### Crystals that contain iron: formation energy and maximum atomic spin moment

We now look at 11 crystals that contain iron. Their formation energy and maximum atomic spin moment, as given below, come from PBE calculations carried out in VASP. The mean atomic mass follows from the formula and does not depend on the calculations.

\begin{tabular}{lrrrr}
\hline
crystal & structure & formation energy (eV/atom) & mean atomic mass (u) & max. spin moment of an atom (μB) \\
\hline
TaFe9W2 & R-3m & 0.04 & 87.60 & 1.0 \\
Y9V8Fe2Ge10 & Immm & -0.53 & 70.54 & 0.1 \\
Y3Fe5Ge & Imma & -0.03 & 68.73 & 2.3 \\
Ga3Fe2Ni3Ge2 & Cmcm & -0.24 & 64.22 & 1.2 \\
FeCu4 & R-3m & 0.07 & 62.01 & 2.5 \\
SrFe9As3P2 & P6\_3/mmc & -0.33 & 58.46 & 2.0 \\
YV2Fe10 & Immm & -0.07 & 57.63 & 2.4 \\
Fe5SiC & Cmcm & -0.16 & 45.62 & 2.6 \\
Sc3Fe5C2 & P4/mbm & -0.13 & 43.81 & 0.6 \\
InFeO3 & R-3 & -1.33 & 43.73 & 3.9 \\
Ga2FeF9 & P-3m1 & -2.42 & 30.52 & 4.2 \\
\hline
\end{tabular}

There is a general tendency for the maximum atomic spin moment to be smaller in crystals whose mean atomic mass is higher. An exception appears with Y3Fe5Ge and Sc3Fe5C2. The maximum atomic spin moment of Y3Fe5Ge is larger (2.3 μB, against 0.6 μB for Sc3Fe5C2), even though Y3Fe5Ge has the higher mean atomic mass (68.73 u, against 43.81 u). For the 3 crystals that contain germanium, the mean maximum atomic spin moment comes to 1.2 μB. The remaining crystals average 2.4 μB.